For this report I calculated the band gap and effective electron mass of 7 crystals that contain aluminium with r2SCAN+rVV10, using VASP, and the results are collected in the table. The crystal structures used here had already been relaxed with PBE. I added the mean atomic mass for comparison. It is taken from the formula and is not an output of the calculations.

| crystal | structure | band gap (eV) | mean atomic mass (u) | electron mass (mₑ) |
|---|---|---|---|---|
| ScAlO3 | Cm | 4.8 | 24.0 | 2.15 |
| LuAl2BiO6 | P4/mmm | 3.2 | 53.4 | 0.43 |
| AlBN2 | Cm | 2.7 | 16.5 | 0.76 |
| Sc2AlGaN4 | P-1 | 1.4 | 30.3 | 0.43 |
| Sc2AlGaO6 | R3 | 5.2 | 28.3 | 0.65 |
| LuAlGa2Se6 | R3 | 0.6 | 81.5 | 0.08 |
| AlGa4N5 | R3m | 2.2 | 37.6 | 0.19 |

Of all the crystals in the table, ScAlO3 has the largest effective electron mass (2.15 mₑ) and LuAlGa2Se6 the smallest (0.08 mₑ). In general I found that a higher mean atomic mass goes together with a smaller effective electron mass, but not in every case. An example that breaks the pattern is ScAlO3 compared with AlBN2. Its mean atomic mass (24.0 u) is higher than that of AlBN2 (16.5 u), and still its effective electron mass (2.15 mₑ) is larger than the 0.76 mₑ of AlBN2. The 4 crystals that contain gallium have a mean effective electron mass of 0.34 mₑ, while the others have a mean of 1.11 mₑ.